Values of outward shift of the neighbours and maximum shift of a host atom for magnesium vacancies in crystals that contain oxygen

For each of 18 magnesium vacancies in crystals that contain oxygen, the table gives the outward shift of the neighbours and maximum shift of a host atom as calculated with MACE-MPA-0 in MACE.

| crystal | crystal structure | defect | mean outward shift of neighbours (Å) | max. shift of a host atom (Å) |
|---|---|---|---|---|
| Mg2GeO4 | P-3m1 | Mg vacancy (site 2 of 2), cell of 27 atoms | 0.1 | 0.09 |
| Sr2MgReO6 | Fm-3m | Mg vacancy, cell of 39 atoms | 0.1 | 0.11 |
| Mg5ZnO6 | P2/m | Mg vacancy (site 2 of 3), cell of 23 atoms | 0.1 | 0.12 |
| MgIn2O4 | spinel | Mg vacancy, cell of 27 atoms | 0.1 | 0.13 |
| MgGa2O4 | R3m | Mg vacancy (4-fold site), cell of 27 atoms | 0.1 | 0.14 |
| MgAlInO4 | R3m | Mg vacancy, cell of 27 atoms | 0.1 | 0.14 |
| MgNiO2 | R-3m | Mg vacancy, cell of 27 atoms | 0.2 | 0.16 |
| Mg2Sn3O8 | P6_3mc | Mg vacancy (4-fold site), cell of 25 atoms | 0.2 | 0.17 |
| MgCdSn2O6 | R3 | Mg vacancy, cell of 39 atoms | 0.1 | 0.17 |
| Mg2Ti3O8 | P6_3mc | Mg vacancy (4-fold site), cell of 25 atoms | 0.2 | 0.18 |
| Mg6ZnCdO8 | P4/mmm | Mg vacancy (site 3 of 3), cell of 31 atoms | 0.2 | 0.25 |
| Mg2Zn2CdO5 | Cm | Mg vacancy (site 2 of 2), cell of 29 atoms | 0.2 | 0.27 |
| Mg3Zn4O7 | R3m | Mg vacancy (site 2 of 3), cell of 41 atoms | 0.3 | 0.29 |
| MgZn2O3 | Cm | Mg vacancy (site 1 of 2), cell of 35 atoms | 0.2 | 0.34 |
| MgZnSi2O6 | R3 | Mg vacancy, cell of 39 atoms | 0.1 | 0.35 |
| MgZnO2 | Pmc2_1 | Mg vacancy, cell of 31 atoms | 0.2 | 0.48 |
| MgO | wurtzite | Mg vacancy, cell of 35 atoms | 0.3 | 0.49 |
| Mg2P2O7 | C2/m | Mg vacancy, cell of 32 atoms | 0.4 | 0.77 |

No crystal in the table exceeds the Mg vacancy in Mg2P2O7 in maximum shift of a host atom (0.77 Å), and none falls below the Mg vacancy in Mg2GeO4 (0.09 Å). A larger maximum shift of a host atom mostly goes with a larger outward shift of the neighbours in these crystals. Counter to this, the Mg vacancy in MgZnSi2O6 combines a larger maximum shift of a host atom than the Mg vacancy in MgNiO2 (0.35 Å against 0.16 Å) with a smaller outward shift of the neighbours (0.1 Å against 0.2 Å).